### Calculated birefringence and mean nearest-neighbour distance for crystals of space group P4/mmm

For each of 16 crystals of space group P4/mmm, the birefringence and mean nearest-neighbour distance were calculated with PBE in VASP and entered in the table below.

| crystal | birefringence, extraordinary less ordinary index | mean nearest-neighbour distance (Å) |
|---|---|---|
| Mg2TaAlO6 | -0.0842 | 1.9967 |
| NaLaHf2O6 | -0.0451 | 2.2089 |
| Sr3Ti2SnO9 | -0.0314 | 2.1401 |
| KLaZr2O6 | -0.0253 | 2.2389 |
| RbMg2AgF6 | -0.0097 | 2.1771 |
| Li2BrCl | -0.0084 | 2.6634 |
| Na2TaNbO6 | -0.0063 | 2.1492 |
| LiAgCl2 | -0.0003 | 2.7328 |
| NaLiCl2 | 0.0000 | 2.7286 |
| CsKCl2 | 0.0000 | 3.3979 |
| Li4SeS | 0.0000 | 2.5155 |
| RbNaTa2O6 | 0.0043 | 2.1661 |
| Cs2IBr | 0.0057 | 3.8962 |
| Li4SO | 0.0095 | 2.1934 |
| Ca2TiSnO6 | 0.0454 | 2.1163 |
| Sr2TiSnO6 | 0.0465 | 2.1546 |

Between mean nearest-neighbour distance and birefringence the table reveals no consistent trend. Dividing the table by whether the crystals contain tin gives a mean birefringence of 0.0202 for the 3 that do and -0.0123 for those that do not.